Calculated values (PET-OMat-S, UPET) of the surface energy and mean nearest-neighbour distance are listed for 7 films with (001) faces that contain silicon.

| crystal | crystal structure | film | surface energy (J/m²) | mean nearest-neighbour distance (Å) |
|---|---|---|---|---|
| CaSi(001) | Cmcm | 3.9 Å | 0.81 | 2.67 |
| Ti2CrSi6(001) | C222 | 12.9 Å | 1.65 | 2.49 |
| PtSi(001) | Pnma | 12.0 Å | 1.38 | 2.43 |
| IrSi(001) | Pnma | 12.6 Å | 1.93 | 2.39 |
| NiSi(001) | P2_13 | 6.7 Å | 0.89 | 2.32 |
| Co2PtSi6(001) | Immm | 11.5 Å | 1.63 | 2.31 |
| Ni2SiGe(001) | P2_1/m | 11.3 Å | 1.25 | 2.31 |

Similar mean nearest-neighbour distance, different surface energy: NiSi(001) has 2.32 Å and 0.89 J/m², Co2PtSi6(001) has 2.31 Å and 1.63 J/m². Mean nearest-neighbour distance and surface energy appear unrelated in these data.